Each row of the table below is one of 12 point defects in crystals that contain aluminium. The columns give the defect formation energy and maximum gap near the Fermi level, which we calculated with PBEsol in Quantum ESPRESSO.

| crystal | crystal structure | defect | defect formation energy (eV) | max. gap near the Fermi level (eV) |
|---|---|---|---|---|
| ScAlIn2O6 | R3 | Al vacancy, cell of 39 atoms | 12.9 | 2.5 |
| GaAlN2 | P3m1 | Al interstitial, +1.6% biaxial strain in the (0001) plane, cell of 33 atoms | 8.2 | 1.1 |
| Al2GaInN4 | Pm | In vacancy, cell of 31 atoms | 5.9 | 1.2 |
| LiAlSn2O6 | R3 | Li-on-Sn antisite (site 1 of 2), cell of 40 atoms | 5.7 | 2.7 |
| Y4AlInN6 | P3m1 | N vacancy (site 4 of 6), cell of 35 atoms | 3.0 | 0.6 |
| Al3GaB2N6 | Cm | Ga-on-Al antisite (site 1 of 3), cell of 36 atoms | 1.8 | 3.9 |
| AlGaInN3 | P3m1 | Ga-on-Al antisite (site 2 of 2), cell of 36 atoms | 1.7 | 0.7 |
| Al2GaAsP2 | Imm2 | As-on-P antisite, cell of 30 atoms | 0.3 | 1.3 |
| AlBN2 | R3m | B-on-Al antisite, cell of 64 atoms | −0.2 | 2.9 |
| AlGa4As4P | R3m | P-on-As antisite (site 1 of 4), cell of 30 atoms | −0.3 | 0.8 |
| Al6AsP5 | P-4m2 | P-on-As antisite, cell of 48 atoms | −0.3 | 1.3 |
| Al2GaIn3N6 | P3m1 | Al-on-In antisite (site 3 of 3), cell of 36 atoms | −3.2 | 0.7 |

In this set of crystals, the defect formation energy told us little about the maximum gap near the Fermi level. We saw no clear pattern between them. The defect formation energy was highest for the Al vacancy in ScAlIn2O6 at 12.9 eV and lowest for the Al-on-In antisite in Al2GaIn3N6 at −3.2 eV. Among the crystals, 3 contain phosphorus. Their mean defect formation energy was −0.1 eV, while the others had a mean defect formation energy of 4.0 eV.

We kept every defect neutral, and we calculated the defect energies for atoms exchanged with the pure elements.